Below are calculated electron affinity and ionisation energy for 17 films that contain copper. The calculations used r2SCAN and ran in the unnamed plane-wave code.

```
crystal,crystal structure,film,electron affinity (eV),ionisation energy (eV)
Cu2GeSe3(010),Cc,11.9 Å,4.589,4.902
Cu2SiS3(110),Cmc2_1,5.4 Å,4.554,5.514
SrCaCu2P2(11-20),P-3m1,4.0 Å,2.421,3.496
BaCu2PbO3(100),–,"13 Å, Pb at the surface",3.106,4.347
Cu2SiSe3(010),Cc,11.6 Å,4.804,5.290
AlCuO2(10-10),P6_3/mmc,4.9 Å,3.055,4.790
BaCaCu2O3(100),–,"13 Å, Ca at the surface",2.280,4.127
Sc2AlCu3O6(11-20),–,"10 Å, Al at the surface",2.751,5.248
Cu2O(311),Pn-3m,5.1 Å,4.414,5.317
ScInCu2O4(11-20),P-3m1,6.5 Å,3.681,4.516
CuAgI2(11-20),P3m1,10.8 Å,3.489,5.226
Ba2CuP2O8(001),C2/m,19.8 Å,4.121,5.453
CuP2(110),P2_1/c,3.5 Å,4.553,4.969
CaCu2S2(11-20),P-3m1,11.5 Å,2.436,3.997
Cu2GeTeS2(100),Imm2,3.9 Å,4.234,4.900
Zn2CuAs2O8(001),P-1,6.3 Å,6.158,7.840
Cu2GeSe2S(100),Cmc2_1,5.8 Å,4.330,5.247
```

Zn2CuAs2O8(001) has the highest ionisation energy in the table, at 7.840 eV. SrCaCu2P2(11-20) has the lowest, at 3.496 eV. As a rule, the electron affinity goes up with the ionisation energy. It is a tendency, not a law. Not every crystal fits. Ba2CuP2O8(001) has a higher ionisation energy than Cu2GeSe3(010), 5.453 eV against 4.902 eV. Yet its electron affinity is smaller, 4.121 eV against 4.589 eV. A further case involves Sc2AlCu3O6(11-20) and Cu2GeTeS2(100). With an ionisation energy of 5.248 eV, Sc2AlCu3O6(11-20) is ahead of Cu2GeTeS2(100), which has 4.900 eV. But the electron affinity of Sc2AlCu3O6(11-20) comes to 2.751 eV, and that of Cu2GeTeS2(100) to 4.234 eV. So the electron affinity of Sc2AlCu3O6(11-20) is smaller. Compare Sc2AlCu3O6(11-20) and Cu2GeSe2S(100). Their ionisation energy barely differs: 5.248 eV against 5.247 eV. Their electron affinity does: 2.751 eV against 4.330 eV. On average, the ionisation energy is 3.873 eV for the 3 crystals that contain calcium, and 5.254 eV for the others.